Table of surface energy, work function and density of states near the Fermi level for films with (010) faces

Using GPAW, the surface energy, work function and density of states near the Fermi level of the 9 films with (010) faces collected in this table were computed with r2SCAN.

```
crystal,crystal structure,film,surface energy (J/m²),work function (eV),DOS within 0.2 eV of the Fermi level (states/eV per atom)
CoNiGe2(010),Pmc2_1,11.7 Å,2.049,4.414,0.337
HfTiSiGe(010),P2_1/m,5.5 Å,1.698,3.974,0.328
PdPtSi2(010),Pmn2_1,16.6 Å,1.650,4.936,0.349
TiIrSi2(010),Pmc2_1,9.3 Å,1.639,4.783,0.612
HfTiN2(010),Pmmn,8.7 Å,1.623,2.206,0.410
Al3CoNiCu(010),Amm2,8.2 Å,1.616,4.764,0.448
HfTi2CN2(010),Immm,6.6 Å,1.528,2.818,0.293
MoP2(010),Cmc2_1,22.3 Å,1.364,4.870,0.195
Cu2PdSn(010),P2_1/m,6.6 Å,1.051,4.669,0.462
```

At the upper end of the range of density of states near the Fermi level lies TiIrSi2(010) with 0.612 states/eV per atom, and at the lower end MoP2(010) with 0.195 states/eV per atom. No clear relation between the density of states near the Fermi level and the work function is apparent in this table.